### Computed density of states near the Fermi level and net spin moment per atom across crystals that contain iron

For each of 9 crystals that contain iron, the density of states near the Fermi level and net spin moment per atom were calculated with AM05, using SIESTA 5.4.2, and are entered in the table. The crystal structures used here come from relaxations done with PBE.

```
crystal                     DOS within 0.2 eV of the Fermi level (states/eV per atom)  net moment per atom (μB)
FeCoPt2 (I-4m2)                                                                  0.94                       1.4
FeCoNi2 (I-4m2)                                                                  1.10                       1.4
FePd (P4/mmm)                                                                    0.72                       1.7
FeCoPd2 (I-4m2)                                                                  1.11                       1.4
SrFe2PbO6 (P4/mmm)                                                               0.22                       0.7
LaFeTe3 (cubic perovskite)                                                       1.40                       0.6
La2CrFeO6 (R-3)                                                                  0.66                       0.7
Fe2Co3Ag3 (P4mm)                                                                 0.82                       1.3
Fe2CoNi (P2/m)                                                                   1.01                       1.9
```

Range of density of states near the Fermi level: from 0.22 states/eV per atom for SrFe2PbO6 up to 1.40 states/eV per atom for LaFeTe3. The density of states near the Fermi level does not follow the net spin moment per atom in any obvious way across these crystals. In the series FeCoNi2 1.10 states/eV per atom, FeCoPd2 1.11 states/eV per atom, FeCoPt2 0.94 states/eV per atom, where a single element is exchanged down its group, the density of states near the Fermi level does not move consistently either way.